The table lists the defect formation energy, outward shift of the neighbours and maximum shift of a host atom of 7 zinc vacancies, all calculated with PBEsol in GPAW.

```
crystal    crystal structure                                                                 defect  defect formation energy (eV)  mean outward shift of neighbours (Å)  max. shift of a host atom (Å)
MgZn2            cubic Laves                                           Zn vacancy, cell of 23 atoms                          0.41                                −0.074                          0.076
NaZn13                 Fm-3c                            Zn vacancy (12-fold site), cell of 27 atoms                          0.33                                −0.085                          0.093
Zn3BeSeS3               P3m1                             Zn vacancy (site 2 of 3), cell of 31 atoms                          3.50                                −0.102                          0.127
ZnTe                   I-4m2  Zn vacancy, +1.6% biaxial strain in the (001) plane, cell of 31 atoms                          1.50                                −0.176                          0.179
LiZn               CsCl type                                           Zn vacancy, cell of 31 atoms                          0.37                                −0.135                          0.196
CdZnS2                  P3m1                             Zn vacancy (site 1 of 3), cell of 35 atoms                          4.09                                −0.008                          0.276
ZnCdO2                  P3m1                             Zn vacancy (site 3 of 3), cell of 35 atoms                          5.32                                 0.331                          0.372
```

On the whole, the maximum shift of a host atom grows with the defect formation energy: where the defect formation energy is higher, the maximum shift of a host atom is mostly larger too. Compare the Zn vacancy in Zn3BeSeS3 with the Zn vacancy in LiZn: the defect formation energy of the Zn vacancy in Zn3BeSeS3, 3.50 eV, exceeds that of the Zn vacancy in LiZn, 0.37 eV, yet the maximum shift of a host atom of the Zn vacancy in Zn3BeSeS3, 0.127 Å, is smaller than the 0.196 Å of the Zn vacancy in LiZn. The Zn vacancy in ZnCdO2 has the highest defect formation energy in the table, 5.32 eV, and the Zn vacancy in NaZn13 the lowest, 0.33 eV. The defects are neutral, and their energies refer to atoms exchanged with the pure elements.